None of the values below were measured. The net spin moments per atom of these 8 crystals that contain fluorine were calculated with PBE+U in GPAW 26.7.0. Structural relaxation was done beforehand, with PBEsol. The mean atomic mass is not a result of the calculations. It follows directly from the chemical formula.

| crystal | net moment per atom (μB) | mean atomic mass (u) |
|---|---|---|
| Cu2AgF3 (P-3m1) | 0.044 | 49 |
| Cs2LiMnF6 (Fm-3m) | 0.400 | 44 |
| Co2NF (R3m) | 0.764 | 38 |
| NiF2 (rutile) | 0.000 | 32 |
| KNaNiF4 (I4mm) | 0.286 | 28 |
| K2NaCoF6 (F-43m) | 0.400 | 27 |
| KNa2CrF6 (Fm-3m) | 0.300 | 25 |
| Li2CrF6 (P4_2/mnm) | 0.222 | 20 |

In this table, mean atomic mass and net spin moment per atom show no clear relation to each other. Co2NF tops the list for net spin moment per atom with 0.764 μB, while NiF2 comes last with 0.000 μB.